For this exercise, the lattice parameters a of 6 crystals of space group I-42m that contain sulfur were calculated with PET-OMat-S+D3(BJ), using UPET, and collected in the table below. We obtained the mean atomic mass from the formula of each crystal, not from the calculations.

```
crystal    mean atomic mass (u)  a (Å)
ScZn2CuS4                  45.9   5.36
Li2CdSnS4                  46.7   5.63
Cu2ZnSnS4                  54.9   5.38
CdCu2SnS4                  60.8   5.55
BaAg2GeS4                  69.2   6.80
CdAu2SnS4                  94.2   5.79
```

At one end of the range stood BaAg2GeS4, with a lattice parameter a of 6.80 Å, the largest lattice parameter a in the table. At the other end stood ScZn2CuS4, with 5.36 Å. As a rule, though not without exceptions, the crystals with the larger lattice parameter a were also those with the higher mean atomic mass. Comparing Li2CdSnS4 with Cu2ZnSnS4 gave a counterexample. The lattice parameter a of Li2CdSnS4, 5.63 Å, was larger than that of Cu2ZnSnS4, 5.38 Å, whereas its mean atomic mass, 46.7 u, was lower than the 54.9 u found for Cu2ZnSnS4. The calculations said nothing about whether every one of these crystals can be synthesised. Some are known only as predictions.